Using GPAW, the minimum direct gaps of the 7 crystals with the cubic perovskite structure that contain oxygen collected in this table were computed with GLLB-SC. Before these calculations, the structures had been relaxed with PBE. The column of mean atomic masses is derived from the formulas rather than computed.

| crystal | mean atomic mass (u) | minimum direct gap (eV) |
|---|---|---|
| CaZrO3 | 36 | 6.708 |
| SrZrO3 | 45 | 6.623 |
| BaTiO3 | 47 | 3.700 |
| GeSnO3 | 48 | 4.390 |
| BaZrO3 | 55 | 6.299 |
| HfGeO3 | 60 | 3.847 |
| SrHfO3 | 63 | 7.041 |

Across the table, the minimum direct gap ranges from 3.700 eV for BaTiO3 to 7.041 eV for SrHfO3. Comparing the mean atomic mass with the minimum direct gap across the table reveals no systematic trend. Along the series CaZrO3 6.708 eV, SrZrO3 6.623 eV, BaZrO3 6.299 eV, where one element moves down its group, the minimum direct gap decreases at each step. Splitting the table into the 3 crystals that contain zirconium and the rest gives mean values of minimum direct gap of 6.543 eV and 4.745 eV, respectively.